For 9 crystals of space group R3, the mean nearest-neighbour distance and formation energy were computed at the PBEsol level with VASP. The values are given in the table. The column for mean atomic mass followed from the composition alone and did not depend on the calculations.

\begin{tabular}{lrrr}
\hline
crystal & mean atomic mass (u) & mean nearest-neighbour distance (Å) & formation energy (eV/atom) \\
\hline
Zr3TeSe3S2 & 78 & 2.6244 & -1.34 \\
Pt4SbAs7 & 119 & 2.4713 & -0.52 \\
MnBe3Au3Hg & 109 & 2.4372 & 0.03 \\
La5AlO9 & 58 & 2.1615 & -3.40 \\
K2NbBiO6 & 48 & 2.1375 & -1.90 \\
TiZn2SnO6 & 39 & 1.9613 & -2.02 \\
Zn2GeSnO6 & 42 & 1.9436 & -1.62 \\
Li2ZrMoO6 & 30 & 1.9385 & -2.55 \\
NaFeAs2O6 & 32 & 1.8678 & -1.32 \\
\hline
\end{tabular}

The calculations placed Zr3TeSe3S2 at the top of the range in mean nearest-neighbour distance, with 2.6244 Å, and NaFeAs2O6 at the bottom, with 1.8678 Å. Across the table, the mean atomic mass and the mean nearest-neighbour distance mostly increased together. Against this tendency, the mean atomic mass of Pt4SbAs7 (119 u) exceeded that of Zr3TeSe3S2 (78 u), while the mean nearest-neighbour distance of Pt4SbAs7, at 2.4713 Å, was smaller than that of Zr3TeSe3S2, at 2.6244 Å.